Below you will find 8 crystals of three elements, together with their bulk modulus and Young's modulus. These numbers were calculated using the unnamed code and PBE.

| crystal | structure | bulk modulus (GPa) | Young's modulus (GPa) |
|---|---|---|---|
| V2W5N7 | Amm2 | 356.53 | 495.8 |
| TaNb2N3 | R32 | 321.33 | 541.9 |
| Hf4C3N | Pm-3m | 243.40 | 454.1 |
| ZrSnC2 | P3m1 | 131.58 | 150.9 |
| BaHfS3 | cubic perovskite | 75.19 | 106.3 |
| SnPb2S3 | P-3m1 | 52.88 | 77.0 |
| GeSn14C | F-43m | 40.28 | 47.7 |
| Cs5Ca2As3 | I4/mmm | 17.37 | 25.6 |

- In most cases, a crystal whose bulk modulus is higher also has a higher Young's modulus.
- Not every pair follows this. The Young's modulus of V2W5N7 (495.8 GPa) is lower than that of TaNb2N3 (541.9 GPa), even though V2W5N7 has a higher bulk modulus, 356.53 GPa against 321.33 GPa.
- The 3 crystals that contain nitrogen have a mean bulk modulus of 307.09 GPa, while the rest have a mean of 63.46 GPa.
- Of the crystals in the table, V2W5N7 has the highest bulk modulus, at 356.53 GPa, and Cs5Ca2As3 has the lowest, at 17.37 GPa.